Computed maximum atomic spin moment, change in volume per atom and distance to the site's neighbours: point defects in crystals that contain indium

For 6 point defects in crystals that contain indium, maximum atomic spin moment, change in volume per atom and distance to the site's neighbours were calculated with r2SCAN in VASP 6.6.1 and are tabulated below.

```
crystal     crystal structure                      defect  max. spin moment of an atom (μB)  change in volume (%)  mean distance to neighbours (Å)
InCuSe2                 I-42d                      25% Ni                               0.9                 -0.20                            2.387
Al3GaIn2N6               P3m1  Si-doped, cell of 36 atoms                               0.2                 -0.18                            1.812
InP               zinc blende  Hf-doped, cell of 32 atoms                               0.4                  0.21                            2.516
YScInN3                  I4mm   C-doped, cell of 30 atoms                               0.4                  0.93                            2.385
InAlN2                   P3m1  Pb-doped, cell of 36 atoms                               0.3                  1.27                            2.269
In2O3                    R-3c                      25% Cd                               0.2                  2.09                            2.284
```

The largest distance to the site's neighbours belongs to Hf-doped InP (2.516 Å), the smallest to Si-doped Al3GaIn2N6 (1.812 Å). A larger maximum atomic spin moment mostly goes with a larger distance to the site's neighbours. One case against the tendency is InCuSe2 with 25% Ni versus Hf-doped InP: maximum atomic spin moment 0.9 μB against 0.4 μB, but distance to the site's neighbours 2.387 Å against 2.516 Å, so the distance to the site's neighbours of InCuSe2 with 25% Ni is smaller. For the 3 entries that contain nitrogen, the mean distance to the site's neighbours comes to 2.155 Å, compared with 2.396 Å for the rest.